PBE calculations in CP2K 2026.2 gave the band gaps listed here for 7 crystals of space group P3. The mean atomic mass follows directly from the formula.

```
crystal,mean atomic mass (u),band gap (eV)
Hf3Ru3BiAs2,133,0.000
Zr2HfW3N6,83,0.000
HfSi3O8,33,5.004
RbKAl2Ge2O8,32,3.626
Si3SnO8,28,3.449
ZrSi3O8,25,5.083
TiSi3O8,22,4.227
```

Broadly, band gap and mean atomic mass run opposite, so a larger band gap usually means a lower mean atomic mass. The trend fails for HfSi3O8 against Si3SnO8. With the larger band gap (5.004 eV against 3.449 eV), HfSi3O8 has the higher mean atomic mass (33 u against 28 u).